The table lists the calculated mean nearest-neighbour distance and surface energy of 16 films with (11-20) faces that contain sulfur. All values were obtained with PET-OMAD-S in UPET 0.3.1.

```
crystal            crystal structure    film  mean nearest-neighbour distance (Å)  surface energy (J/m²)
SrCaTeS(11-20)                   R3m   6.6 Å                                 2.88                   0.72
KYS2(11-20)                     R-3m  10.1 Å                                 2.76                   0.76
Cs2GeCS(11-20)                 P-6m2   5.3 Å                                 2.70                  -0.36
SnPbSeS(11-20)                  P3m1   4.1 Å                                 2.66                   0.23
Ba2SO(11-20)                    P3m1   6.9 Å                                 2.57                   0.24
CdS(11-20)                  wurtzite   8.3 Å                                 2.47                   0.38
TaS(11-20)                   WC type   6.5 Å                                 2.45                   1.24
CdHgS2(11-20)                    R3m   4.1 Å                                 2.45                   0.27
GeS(11-20)                       R3m  11.3 Å                                 2.45                   0.31
ZnCdSeS(11-20)                  P3m1   6.1 Å                                 2.37                   0.30
MgZn3HgS5(11-20)                 R3m   7.8 Å                                 2.31                   0.41
MgZnS2(11-20)                    R3m   5.8 Å                                 2.30                   0.57
Zn3SeS2(11-20)                  P3m1   7.7 Å                                 2.29                   0.44
ZnS(11-20)                       R3m   7.7 Å                                 2.26                   0.48
Be3HgSe2S2(11-20)                R3m   3.6 Å                                 2.12                   0.23
Zr2SN2(11-20)               P6_3/mmc   3.6 Å                                 2.12                   1.47
```

No consistent trend connects the mean nearest-neighbour distance with the surface energy here. A similar mean nearest-neighbour distance does not imply a similar surface energy: CdS(11-20) has 2.47 Å and 0.38 J/m², TaS(11-20) has 2.45 Å and 1.24 J/m².